This table gives calculated formation energy, mean nearest-neighbour distance and density for 12 crystals of space group P-6m2. The method is PBEsol, and the calculations were done in VASP 6.6.1.

```
crystal    formation energy (eV/atom)  mean nearest-neighbour distance (Å)  density (g/cm³)
K10IN3                         0.1698                                 2.89              1.8
Y4SbAsS3                      -1.5986                                 2.76              4.7
Na2AlBC2                       0.4042                                 2.13              2.4
IrRu5                         -0.0203                                 2.63             14.4
ZrW9                           0.5160                                 2.76             17.6
Mg14CdSb                      -0.0527                                 3.12              2.7
In4Ag                          0.0175                                 3.09              8.0
HfTa2SnS4                     -0.8999                                 2.50              8.4
Zr4AlSn                       -0.4615                                 2.87              6.8
GaIn5N6                        0.0520                                 2.13              7.1
InNi2Cu                        0.1050                                 2.47              8.3
Cu4Te3Se                      -0.0169                                 2.63              7.8
```

Knowing the density of a crystal here says little about its mean nearest-neighbour distance.